# Crystals that contain boron, with calculated formation energy and minimum direct gap

For 8 crystals that contain boron we calculated the formation energy and minimum direct gap with optB88-vdW, using CP2K, and collected the results in the table below. The column with the mean atomic mass was not calculated. It is simply worked out from the chemical formula.

| crystal | mean atomic mass (u) | formation energy (eV/atom) | minimum direct gap (eV) |
|---|---|---|---|
| Ga2B3As5 (R3m) | 55 | 0.0765 | 0.3 |
| InB3N4 (Imm2) | 25 | -0.1922 | 0.5 |
| AlInB2N4 (P3m1) | 27 | -0.5569 | 0.6 |
| B6Bi (R-3m) | 39 | 0.1966 | 1.2 |
| B6Sb (R-3m) | 27 | 0.0384 | 2.4 |
| B6As (R-3m) | 20 | -0.1668 | 2.7 |
| AlB5N6 (Amm2) | 14 | -1.1943 | 3.2 |
| BN (Fmm2) | 12 | -1.4361 | 4.6 |

Across the table, a higher mean atomic mass tends to go with a smaller minimum direct gap. B6Bi and InB3N4 are an example where the tendency fails: the mean atomic mass of B6Bi is higher (39 u against 25 u), and still its minimum direct gap, 1.2 eV, is larger than the 0.5 eV found for InB3N4. Of the crystals listed, BN has the largest minimum direct gap (4.6 eV) and Ga2B3As5 the smallest (0.3 eV).